Runs with HSE06 in PySCF give the band gaps of 10 crystals of space group Pm shown below. The geometries are those relaxed beforehand with PBEsol. The formula alone fixes the mean atomic mass, so no calculation enters that column.

```
crystal        mean atomic mass (u)  band gap (eV)
Al2GaInN4                     36.82            3.1
ScZnAlSnN4                    39.01            2.0
LiCuBrCl                      46.46            2.6
AlGaIn2N4                     47.80            2.0
Al2In2AsP3                    56.43            1.7
Al2GaInSbAsP2                 62.14            0.7
Al2In2SbP3                    62.29            0.7
Ga4Sb2AsP                     78.54            0.8
Cd4Te2SeS                    101.98            0.8
HgPb3SeS3                    124.67            0.8
```

As a rule, where the mean atomic mass is higher, the band gap is smaller. Compare Cd4Te2SeS with Al2GaInSbAsP2: the mean atomic mass of Cd4Te2SeS is higher at 101.98 u (against 62.14 u), but its band gap of 0.8 eV is larger than the 0.7 eV of Al2GaInSbAsP2. Crystals that contain nitrogen (3 in the table) average 2.4 eV in band gap, against 1.2 eV for the others.